**Crystals that contain osmium, density and Poisson's ratio**

The table below lists density and Poisson's ratio for 12 crystals that contain osmium, all calculated with PBEsol in VASP.

| crystal | density (g/cm³) | Poisson's ratio |
|---|---|---|
| NiPt2Os (P4/mmm) | 19.4 | 0.3101 |
| AlOs (CsCl type) | 13.4 | 0.2828 |
| LuOs2Si2 (I4/mmm) | 12.6 | 0.3083 |
| Al4RuOs3 (Im-3m) | 12.1 | 0.2856 |
| OsTe2 (Pa-3) | 11.3 | 0.2348 |
| OsSe2 (Pa-3) | 11.0 | 0.2383 |
| OsSe2 (Pnnm) | 10.5 | 0.2492 |
| OsAsP (P2_12_12) | 10.4 | 0.2200 |
| OsAsS (P2_1/c) | 10.1 | 0.2340 |
| OsS2 (Pa-3) | 9.6 | 0.2258 |
| Al4Ni3Os (Im-3m) | 8.0 | 0.3064 |
| Al8Ru3Os (Immm) | 7.2 | 0.2075 |

On the whole, crystals with a higher density also have a higher Poisson's ratio, though not every pair follows this. Not every pair follows it. For OsTe2 the density is 11.3 g/cm³ and for Al4Ni3Os it is 8.0 g/cm³, but the Poisson's ratio of OsTe2 (0.2348) is lower than that of Al4Ni3Os (0.3064). Of all crystals in the table, NiPt2Os has the highest Poisson's ratio (0.3101) and Al8Ru3Os the lowest Poisson's ratio (0.2075). Down the group the Poisson's ratio goes back and forth, as OsS2 0.2258, OsSe2 (Pa-3) 0.2383, OsTe2 0.2348 shows.